The table lists the calculated substitution energy, change in volume per atom and distance to the site's neighbours of 11 point defects in crystals that contain antimony, obtained with PET-OMat-S in UPET.

```json
[
  {"crystal": "GeSb2Te2Se2", "crystal structure": "R-3m", "defect": "As-doped, cell of 28 atoms", "substitution energy (eV)": 0.60, "change in volume (%)": 1.78, "mean distance to neighbours (Å)": 2.992},
  {"crystal": "In2SbP", "crystal structure": "P3m1", "defect": "Te-doped, +0.5% biaxial strain in the (0001) plane, cell of 36 atoms", "substitution energy (eV)": -0.53, "change in volume (%)": 0.30, "mean distance to neighbours (Å)": 2.896},
  {"crystal": "Cu2Sb", "crystal structure": "P4/nmm", "defect": "Pb-doped, cell of 24 atoms", "substitution energy (eV)": 0.47, "change in volume (%)": 0.82, "mean distance to neighbours (Å)": 2.860},
  {"crystal": "SrMg2Sb2", "crystal structure": "P-3m1", "defect": "Al-doped, cell of 30 atoms", "substitution energy (eV)": 1.14, "change in volume (%)": -0.45, "mean distance to neighbours (Å)": 2.793},
  {"crystal": "Ga3In3Sb2As4", "crystal structure": "P3m1", "defect": "Te-doped, cell of 36 atoms", "substitution energy (eV)": -0.15, "change in volume (%)": 0.76, "mean distance to neighbours (Å)": 2.788},
  {"crystal": "RuSbAs", "crystal structure": "Pmn2_1", "defect": "Pb-doped, −1% biaxial strain in the (010) plane, cell of 24 atoms", "substitution energy (eV)": 1.67, "change in volume (%)": 1.40, "mean distance to neighbours (Å)": 2.731},
  {"crystal": "AlGa2InSb4", "crystal structure": "Pmm2", "defect": "Si-doped, cell of 32 atoms", "substitution energy (eV)": 0.97, "change in volume (%)": 0.03, "mean distance to neighbours (Å)": 2.657},
  {"crystal": "K5CuSb2", "crystal structure": "R-3m", "defect": "Sn-doped, +1.2% biaxial strain in the (0001) plane, cell of 32 atoms", "substitution energy (eV)": 1.33, "change in volume (%)": 0.45, "mean distance to neighbours (Å)": 2.518},
  {"crystal": "GaBSb2", "crystal structure": "R3m", "defect": "Sn-doped, cell of 28 atoms", "substitution energy (eV)": -0.15, "change in volume (%)": -0.57, "mean distance to neighbours (Å)": 2.466},
  {"crystal": "Ga3Sb2As", "crystal structure": "I-4m2", "defect": "Si-doped, cell of 30 atoms", "substitution energy (eV)": 0.84, "change in volume (%)": -0.70, "mean distance to neighbours (Å)": 2.454},
  {"crystal": "CoSbS", "crystal structure": "Pmn2_1", "defect": "Mn-doped, cell of 24 atoms", "substitution energy (eV)": 0.34, "change in volume (%)": 0.83, "mean distance to neighbours (Å)": 2.449}
]
```

No clear relation between substitution energy and distance to the site's neighbours appears in these data. The defects considered are neutral, and the pure elements serve as the reservoirs for exchanged atoms.